The values in the table were obtained from SevenNet-0 calculations in SevenNet and cover the mean nearest-neighbour distance and shear modulus of 15 crystals that contain carbon.

| crystal | structure | mean nearest-neighbour distance (Å) | shear modulus (GPa) |
|---|---|---|---|
| Ag4GeCS6 | Cm | 2.135 | 4 |
| Ag4B3C | P-6m2 | 2.005 | 20 |
| ZrTaC | R3m | 2.229 | 52 |
| Cd2Fe6CN | P4/mmm | 2.087 | 62 |
| Ti6TaVC4 | Cm | 2.089 | 67 |
| W2Mo4Si3C3 | P321 | 2.291 | 68 |
| ZrTa5Si3C3 | Cm | 2.279 | 68 |
| V6CN2 | P-31m | 2.012 | 72 |
| ZrSi5C6 | P3m1 | 1.907 | 72 |
| V2C | Fd-3m | 2.022 | 74 |
| RuW2MoC4 | Pmm2 | 2.175 | 82 |
| ErVC2 | R-3m | 2.211 | 85 |
| Nb2CO | Imm2 | 2.245 | 85 |
| Si5GeSn3C9 | P31m | 1.962 | 96 |
| Ta2NbC3 | P-3m1 | 2.234 | 130 |

The values did not reveal any clear link between the mean nearest-neighbour distance and the shear modulus. Of the crystals in the table, Ta2NbC3 had the highest shear modulus, at 130 GPa, and Ag4GeCS6 the lowest shear modulus, at 4 GPa. ZrTaC and Ta2NbC3 had nearly the same mean nearest-neighbour distance (2.229 Å and 2.234 Å) but a clearly different shear modulus: 52 GPa against 130 GPa.